Fermi velocity and minimum optical phonon frequency of crystals that contain indium

For this exercise we computed the Fermi velocity and minimum optical phonon frequency of 8 crystals that contain indium with PBE, using the unnamed code, and collected the results in the following table.

```
crystal	structure	mean Fermi velocity (×10⁵ m/s)	min. optical phonon at Γ (cm⁻¹)
In2CN	P4/mmm	4.955	111.8
In2CO	R3m	3.658	73.5
Ta2InMo	Heusler	2.171	69.0
LiInTeO	Pmm2	4.488	57.7
NaSrIn2	Heusler	7.929	55.0
In2NiAg	F-43m	6.926	52.8
InSn	Cmme	10.110	16.4
In2TeSe	P4/mmm	8.282	-40.6
```

The minimum optical phonon frequency is highest for In2CN, at 111.8 cm⁻¹, and lowest for In2TeSe, at -40.6 cm⁻¹. As a rule, though not without exceptions, the crystals whose Fermi velocity is higher are those whose minimum optical phonon frequency is lower. You can see an exception in In2CN and Ta2InMo: In2CN has the higher Fermi velocity of the two, 4.955 ×10⁵ m/s compared with 2.171 ×10⁵ m/s, and still its minimum optical phonon frequency (111.8 cm⁻¹) is higher than that of Ta2InMo (69.0 cm⁻¹). A negative number in this table of phonon frequencies does not describe a real vibration with a minus sign but an imaginary frequency, and its presence means the structure would not stay in this form.